### Values of densities of states near the Fermi level for a set of crystals of three elements

Calculations with PBEsol in CP2K provide the densities of states near the Fermi level of the 12 crystals of three elements shown in the table below. A note on structures. These were relaxed with PBE before the calculations here. The mean atomic mass is listed for reference. It was not computed. It is fixed by the formula.

| crystal | DOS within 0.2 eV of the Fermi level (states/eV per atom) | mean atomic mass (u) |
|---|---|---|
| AlNi6Ru (P4/mmm) | 1.038 | 60 |
| ZrCr3B2 (P6/mmm) | 0.654 | 45 |
| Nb3AlN4 (Pm-3m) | 0.524 | 45 |
| OsBC (P6_3mc) | 0.489 | 71 |
| Al3Cu3Rh2 (P-6m2) | 0.428 | 60 |
| TaWN2 (P-6m2) | 0.412 | 98 |
| ZnCdSi (P-6m2) | 0.399 | 69 |
| PdSiGe (P31m) | 0.382 | 69 |
| TiNbGe4 (F222) | 0.351 | 72 |
| InAg6Bi (Pmm2) | 0.311 | 121 |
| Pt3Te2Se4 (C2/m) | 0.287 | 128 |
| WSiGe (Cmmm) | 0.197 | 95 |

- Which crystal has the highest density of states near the Fermi level? It is AlNi6Ru, at 1.038 states/eV per atom. The lowest belongs to WSiGe, at 0.197 states/eV per atom.
- A rough rule holds in this set. A higher mean atomic mass tends to come with a lower density of states near the Fermi level. Treat it as a tendency only.
- Not every pair follows the trend. For AlNi6Ru the mean atomic mass is 60 u and the density of states near the Fermi level is 1.038 states/eV per atom. For Nb3AlN4 they are 45 u and 0.524 states/eV per atom. So AlNi6Ru has the higher mean atomic mass, but its density of states near the Fermi level is higher.
- Look at the 3 crystals that contain aluminium. On average their density of states near the Fermi level is 0.663 states/eV per atom. For all the others it is 0.387 states/eV per atom.